Maximum atomic spin moment and maximum gap near the Fermi level of selected point defects in crystals that contain hafnium

Below are 6 point defects in crystals that contain hafnium with their maximum atomic spin moment and maximum gap near the Fermi level. The values come from HSE06@PBE calculations in GPAW 26.7.0. All structures were first relaxed using PBEsol.

```
crystal    crystal structure                                      defect  max. spin moment of an atom (μB)  max. gap near the Fermi level (eV)
ZrHfO4                I4_1/a           Li interstitial, cell of 25 atoms                               0.1                                 4.7
BaSrHf2O6               Cmmm                                     8.33% N                               0.2                                 2.5
Li8HfO6                  R-3                                     8.33% N                               0.3                                 3.8
HfO2                  Pca2_1                                     12.5% N                               0.3                                 2.6
Zr3HfO8                 Amm2  Zr vacancy (site 1 of 2), cell of 23 atoms                               0.4                                 3.3
Hf2SiGeO8                I-4                  Nb-doped, cell of 24 atoms                               0.7                                 3.4
```

Of all the entries, the Li interstitial in ZrHfO4 has the largest maximum gap near the Fermi level, at 4.7 eV. The smallest is that of BaSrHf2O6 with 8.33% N, at 2.5 eV. Across this table, the maximum gap near the Fermi level gives no clear guide to the maximum atomic spin moment.